7 films with (110) faces that contain oxygen, surface energy and mean nearest-neighbour distance. All values calculated with rigid-ion Morse in LAMMPS 22 Jul 2025.

```
crystal	crystal structure	film	surface energy (J/m²)	mean nearest-neighbour distance (Å)
Li2GeO3(110)	Cmc2_1	9.5 Å	0.857	1.776
BaO(110)	rock salt	9.8 Å	0.997	2.714
CaO(110)	rock salt	10.2 Å	1.472	2.354
TiO2(110)	rutile	6.4 Å	1.537	1.856
TiSiO4(110)	I4_1md	8.8 Å	1.542	1.725
GeO2(110)	rutile	9.5 Å	1.968	1.828
MgO(110)	rock salt	10.5 Å	2.017	2.073
```

Surface energy and mean nearest-neighbour distance show no clear relation in this table. Mean nearest-neighbour distance: maximum 2.714 Å (BaO(110)), minimum 1.725 Å (TiSiO4(110)).